These are calculated values, not measured ones: density and volume per atom for 7 crystals of space group C2/m, computed with PET-OMAD-S using UPET. The mean atomic mass follows from the formula alone and was not computed.

| crystal | density (g/cm³) | volume per atom (Å³) | mean atomic mass (u) |
|---|---|---|---|
| Na2Ag3Cl5 | 4.360 | 20.83 | 54.68 |
| YSc4N5 | 4.773 | 11.79 | 33.88 |
| Mg3Zn2O5 | 4.952 | 9.51 | 28.37 |
| Ge4Sn | 5.433 | 25.02 | 81.85 |
| TaAl4 | 5.799 | 16.54 | 57.78 |
| MgHgTe10 | 6.665 | 31.16 | 125.07 |
| Hf4Ti3N7 | 10.719 | 10.57 | 68.26 |

There is a tendency for the mean atomic mass to be higher where the density is higher. The trend breaks for Mg3Zn2O5 and Na2Ag3Cl5. Although Mg3Zn2O5 has the higher density of the two (4.952 g/cm³ and 4.360 g/cm³), its mean atomic mass is lower, at 28.37 u against 54.68 u. Although the atoms in Na2Ag3Cl5 are heavier, Na2Ag3Cl5 has the lower density because they take up more room, 20.83 Å³ per atom compared with 9.51 Å³ for Mg3Zn2O5. Since density is mean atomic mass over volume per atom, that accounts for it fully. The density ranges from 4.360 g/cm³ for Na2Ag3Cl5 up to 10.719 g/cm³ for Hf4Ti3N7.